# Volume per atom, density and band gap in crystals of space group R3 that contain selenium

For 6 crystals of space group R3 that contain selenium, we calculated the volume per atom, density and band gap with PBEsol, using VASP. The results are collected in the table that follows.

```
crystal      volume per atom (Å³)  density (g/cm³)  band gap (eV)
K6NbPSe8                   30.717             3.35           1.85
K6NbSbSe8                  31.350             3.58           1.43
K6NbAsSe8                  30.936             3.47           1.33
Li2TaOsSe6                 19.691             7.24           0.00
Ni3SeO6                     9.589             6.08           0.00
Pd4Sb4TeSe3                21.562             8.20           0.00
```

There is a general tendency in the table for a higher density to go along with a smaller band gap. Compare K6NbSbSe8 and K6NbAsSe8: the density is higher for K6NbSbSe8 (3.58 g/cm³, against 3.47 g/cm³), while the band gap is larger (1.43 eV, against 1.33 eV). Along K6NbPSe8 1.85 eV, K6NbAsSe8 1.33 eV, K6NbSbSe8 1.43 eV, which differ only in one element from the same group, the band gap neither rises nor falls all the way through. If we separate the 3 crystals that contain niobium from the rest, the mean band gap comes to 1.54 eV for that group and 0.00 eV for the others. The band gaps that PBEsol produces are typically somewhat smaller than measured values. One limitation applies throughout: calculations like these do not establish that each crystal can be made, and some are purely hypothetical.